# Table of mean nearest-neighbour distance, band gap and density for crystals of space group Cm

Calculations with PBEsol, carried out in VASP 6.6.1, gave the mean nearest-neighbour distance, band gap and density of 8 crystals of space group Cm shown in the table.

| crystal | mean nearest-neighbour distance (Å) | band gap (eV) | density (g/cm³) |
|---|---|---|---|
| SiPb2C | 2.221 | 0.00 | 8.904 |
| InB2AsN2 | 1.586 | 0.44 | 4.114 |
| Ca3NbVO8 | 1.889 | 3.50 | 3.645 |
| Hf2NbW2N5 | 2.157 | 0.00 | 13.812 |
| Si7Ge9 | 2.393 | 0.37 | 4.116 |
| Nb4C4N | 2.137 | 0.00 | 6.830 |
| GeSn3C2 | 2.269 | 0.00 | 6.460 |
| Si8Sn3C | 2.223 | 0.22 | 3.903 |

For the 4 crystals that contain carbon, the band gap averaged 0.06 eV. The other crystals averaged 1.08 eV. In most cases, a higher density was accompanied by a smaller band gap. The trend was broken by InB2AsN2 and Si8Sn3C: although the density was higher for InB2AsN2 (4.114 g/cm³) than for Si8Sn3C (3.903 g/cm³), the band gap of InB2AsN2 was larger, at 0.44 eV against 0.22 eV.